**Formation energy and Poisson's ratio for a set of crystals of space group P-3m1**

In this example we computed the formation energy and Poisson's ratio of 11 crystals of space group P-3m1. Every calculation used SevenNet-l3i5 and was run in SevenNet 0.13.0.

```
crystal     formation energy (eV/atom)  Poisson's ratio
HfTaC2                           −0.42            0.273
Ge2SnTeSe2                       −0.24            0.258
ScGa2InSe6                       −0.75            0.320
HfTi2N3                          −1.76            0.289
TaNbN2                           −0.96            0.273
Al2Co9Ge                         −0.19            0.361
ScTaS2                           −1.15            0.267
HfNb2C3                          −0.71            0.246
Co3Ni2Ru                          0.03            0.352
Sn3Te2S                          −0.32            0.289
Ga2InBiO6                        −1.56            0.340
```

In this set of crystals, the Poisson's ratio told us little about the formation energy. We saw no clear pattern between them. The highest formation energy in the table belonged to Co3Ni2Ru, with 0.03 eV/atom, and the lowest to HfTi2N3, with −1.76 eV/atom.

A calculation of this kind could not tell us whether all of these crystals can be made. Several of them exist only on paper.